Films that contain tellurium: calculated surface energy, band gap and electron affinity

For 13 films that contain tellurium, the surface energy, band gap and electron affinity were computed with PBEsol. The program used was the unnamed code. The table summarises the results.

| crystal | crystal structure | film | surface energy (J/m²) | band gap (eV) | electron affinity (eV) |
|---|---|---|---|---|---|
| GeBi2Te2Se2(10-11) | R-3m | 3.6 Å | 0.386 | 0.30 | 4.186 |
| In2GeTe(110) | I-42d | 6.8 Å | 0.454 | 0.32 | 4.336 |
| ZnCd2Hg3Te3S3(010) | Cm | 13.0 Å | 0.214 | 0.51 | 4.765 |
| TlAgTe(010) | Pnma | 7.3 Å | 0.294 | 0.52 | 4.000 |
| ScZn2Te3H(11-20) | P-6m2 | 3.9 Å | 0.180 | 0.71 | 4.863 |
| BaMo3Te3(0001) | P6_3/m | 4.6 Å | 0.775 | 0.77 | 3.885 |
| PbTe(001) | rock salt | 19.3 Å | 0.228 | 0.92 | 3.721 |
| HgZnTe2(11-20) | R3m | 8.9 Å | 0.210 | 1.10 | 3.981 |
| ZnHgTeSe(11-20) | P3m1 | 8.5 Å | 0.089 | 1.22 | 4.054 |
| Cd5Te3Se2(100) | I-4m2 | 6.7 Å | 0.311 | 1.24 | 4.041 |
| Bi2Sb2Te5S(010) | Cm | 4.3 Å | 0.263 | 1.26 | 3.545 |
| Zn4CdTe4Se(100) | Imm2 | 6.4 Å | 0.355 | 1.58 | 3.731 |
| Zn4TeSe2S(100) | I-42m | 5.7 Å | 0.342 | 2.09 | 3.683 |

In most cases, a crystal whose electron affinity is larger has a band gap that is smaller. Not every crystal fits this picture. For ScZn2Te3H(11-20) the electron affinity is 4.863 eV, which is larger than the 4.186 eV of GeBi2Te2Se2(10-11), but for GeBi2Te2Se2(10-11) the band gap is 0.30 eV, and that of ScZn2Te3H(11-20), 0.71 eV, is larger. Another exception is found when ZnHgTeSe(11-20) is compared with BaMo3Te3(0001). The electron affinity of ZnHgTeSe(11-20) is larger, at 4.054 eV compared with 3.885 eV for BaMo3Te3(0001), but its band gap of 1.22 eV is larger than the value of 0.77 eV for BaMo3Te3(0001). Among these crystals, the band gap is largest for Zn4TeSe2S(100) and smallest for GeBi2Te2Se2(10-11), with values of 2.09 eV and 0.30 eV respectively. The 5 crystals that contain selenium have a mean band gap of 1.29 eV, while the others have a mean of 0.76 eV.